The table below gives calculated values of the mean nearest-neighbour distance and surface energy for 20 films that contain tungsten. All calculations used PET-MAD-S 1.6 as implemented in UPET.

```
crystal          crystal structure    film  mean nearest-neighbour distance (Å)  surface energy (J/m²)
WPb2(0001)                  P6_222  10.1 Å                               2.8617                    0.5
GaW4S8(001)                  F-43m   9.8 Å                               2.3167                    0.5
RhWS2O2(010)                  Cmmm   8.0 Å                               2.1076                    1.0
HfWO4(100)                  Pmn2_1   6.1 Å                               1.9192                    1.2
TaNbWC3(010)                  Imm2   6.7 Å                               2.1371                    1.3
WGe2(110)                   I4/mmm   7.0 Å                               2.6085                    1.6
WSiGe(010)                    Pmmn  12.1 Å                               2.5819                    1.7
TaW3Si8(010)                  Cmmm   3.9 Å                               2.5032                    2.0
W2MoSi5Ge(010)                  Cm   9.1 Å                               2.5385                    2.1
WMo2N3(11-20)                P-6m2   4.3 Å                               2.0554                    2.4
TaW2MoN4(11-20)               P3m1   7.2 Å                               2.0935                    2.5
Nb2WMo2(100)                  C2/m  13.0 Å                               2.6449                    2.7
IrW(001)                      Pmma  19.4 Å                               2.7100                    2.8
TiW(001)                    P2_1/m   5.1 Å                               2.5574                    2.8
WMoB4(11-20)                   R3m   6.0 Å                               1.8790                    3.0
Ta2WMo2(100)                  C2/m  13.1 Å                               2.6602                    3.0
TiWN(11-20)                   P3m1   7.5 Å                               2.0292                    3.0
W2B(101)                    I4/mcm   3.6 Å                               2.2468                    3.4
TaW(100)                      Cmmm   8.0 Å                               2.6969                    3.5
WC(11-20)                  WC type   5.8 Å                               2.0852                    4.0
```

For these crystals, knowing the surface energy gives little indication of the mean nearest-neighbour distance. Among the crystals listed, the largest mean nearest-neighbour distance is found for WPb2(0001), at 2.8617 Å, while WMoB4(11-20) has the smallest, at 1.8790 Å.